For 15 crystals that contain hafnium I computed the Debye temperature and shear modulus with PBEsol in VASP 6.6.1. The table gives the results.

| crystal | elastic Debye temperature (K) | shear modulus (GPa) |
|---|---|---|
| HfMoN2 (P-3m1) | 627.3 | 206 |
| HfSi3O8 (Immm) | 790.9 | 148 |
| HfTaSi (Ima2) | 400.7 | 124 |
| BaSr2Hf3O9 (P4/mmm) | 503.3 | 106 |
| Hf2GeSnO8 (Cmm2) | 529.2 | 105 |
| SrHfO3 (cubic perovskite) | 512.7 | 105 |
| Y4Hf3TiO14 (R-3m) | 542.6 | 102 |
| SrHf2PbO6 (P4/mmm) | 456.9 | 99 |
| Zr3HfSi4S4 (I4mm) | 516.9 | 93 |
| Mg2HfTiO6 (P4/mmm) | 590.7 | 85 |
| HfZn2SnO6 (R3) | 475.5 | 79 |
| HfAl (Cmcm) | 361.2 | 77 |
| HfCdN2 (P3m1) | 356.0 | 63 |
| HfZn4SnO8 (F-43m) | 388.2 | 48 |
| Hf2N2O (Cmc2_1) | 224.8 | 22 |

In general, where the Debye temperature is higher, the shear modulus tends to be higher too. This does not hold for Mg2HfTiO6 and HfTaSi. With 590.7 K against 400.7 K, Mg2HfTiO6 has the higher Debye temperature, yet its shear modulus is lower: 85 GPa against 124 GPa. At the top of the range in Debye temperature is HfSi3O8 with 790.9 K, at the bottom Hf2N2O with 224.8 K.